Maximum atomic spin moment and gap between filled and empty levels computed for point defects in crystals that contain scandium

The table below gives the maximum atomic spin moment and gap between filled and empty levels of 6 point defects in crystals that contain scandium. All values come from B3LYP calculations carried out in VASP. A relaxation with r2SCAN precedes these calculations and fixes the crystal structures.

```
crystal     crystal structure                                      defect  max. spin moment of an atom (μB)  gap between filled and empty levels (eV)
ScZnGaO4                  R3m                   N-doped, cell of 28 atoms                             0.559                                      0.00
ScAlO3                    R32                Al vacancy, cell of 39 atoms                             0.639                                      1.41
Sc3Ga2InN6               P3m1  Ga vacancy (site 1 of 2), cell of 47 atoms                             0.283                                      0.00
Sc2GaInN4                P3m1  Sc vacancy (site 2 of 2), cell of 31 atoms                             0.572                                      1.48
ScAl2N3                    Cm   N vacancy (site 1 of 6), cell of 35 atoms                             0.156                                      1.69
Sc3C2F                  P-3m1  Sc vacancy (6-fold site), cell of 23 atoms                             0.346                                      0.00
```

The maximum atomic spin moment does not follow the gap between filled and empty levels in any evident way here.